For 7 crystals of space group I-42m that contain sulfur, the density and minimum optical phonon frequency were computed at the r2SCAN level with GPAW 26.7.0. The results are collected in the table.

```
crystal	density (g/cm³)	min. optical phonon at Γ (cm⁻¹)
CdAu2SiS4	6.25	-48.4
Cu2HgGeS4	5.47	43.2
CdAg2SiS4	4.50	35.6
KAg2PS4	3.79	34.9
Na2CdSiS4	2.69	62.6
K2CdSiS4	2.58	47.1
KNa2PS4	2.03	70.3
```

Where the density is higher, the minimum optical phonon frequency is, as a rule, lower. Against this trend, the minimum optical phonon frequency of Cu2HgGeS4 (43.2 cm⁻¹) is higher than that of KAg2PS4 (34.9 cm⁻¹), even though the density of Cu2HgGeS4 (5.47 g/cm³) is higher than that of KAg2PS4 (3.79 g/cm³).

Negative numbers in the phonon frequency table are to be understood as imaginary frequencies, which mark the structure as unstable in this form.